The table summarizes the minimum direct gaps computed for 8 crystals that contain tantalum, using the HSE06+D3(BJ) method as implemented in the unnamed plane-wave code. The crystal structures were not relaxed in these calculations but taken from a prior relaxation with PBEsol. The values of the mean atomic mass are derived from the composition alone and are not results of the calculations.

```
crystal    structure  mean atomic mass (u)  minimum direct gap (eV)
SrTaNO2       I4/mcm                  62.9                      2.1
SrTaNO2       Pmc2_1                  62.9                      2.2
SrTaNO2         Ama2                  62.9                      2.3
TaSbO5            Pm                  54.7                      3.7
TaNbO5            Pm                  50.6                      3.8
LiTaO3          R-3c                  47.2                      4.9
La2TaSbO8         Cm                  59.0                      5.2
ScTaO4          Pnc2                  48.3                      5.2
```

As a general tendency, crystals whose mean atomic mass is higher have a smaller minimum direct gap. This tendency is not followed by La2TaSbO8 and TaNbO5. Although the mean atomic mass of La2TaSbO8 is higher (59.0 u against 50.6 u), its minimum direct gap of 5.2 eV is larger than the 3.8 eV of TaNbO5. The mean minimum direct gap is 2.2 eV for the 3 members that contain strontium and 4.6 eV for the remainder of the set.